## Crystals that contain cobalt compared by maximum atomic spin moments

For 7 crystals that contain cobalt, the table gives maximum atomic spin moments as calculated with PBE in GPAW. The crystal structures were relaxed beforehand with another method, LDA. The column of mean atomic mass follows from the formula alone.

```
crystal    structure  max. spin moment of an atom (μB)  mean atomic mass (u)
FeCoRuSi       F-43m                               2.7                    61
MnCoAs        P4/nmm                               2.7                    63
Co2IBr3        P-6m2                               1.1                    81
InCoCuAu       F-43m                               0.6                   109
CoGeBi2O6         R3                               2.5                    65
CoWAs         P4/nmm                               0.3                   106
FeCoPb2O6      Fm-3m                               2.6                    63
```

As a rule, a larger maximum atomic spin moment goes with a lower mean atomic mass in this table. Against the trend, the mean atomic mass of InCoCuAu (109 u) is higher than that of CoWAs (106 u), even though the maximum atomic spin moment of InCoCuAu is larger, 0.6 μB against 0.3 μB.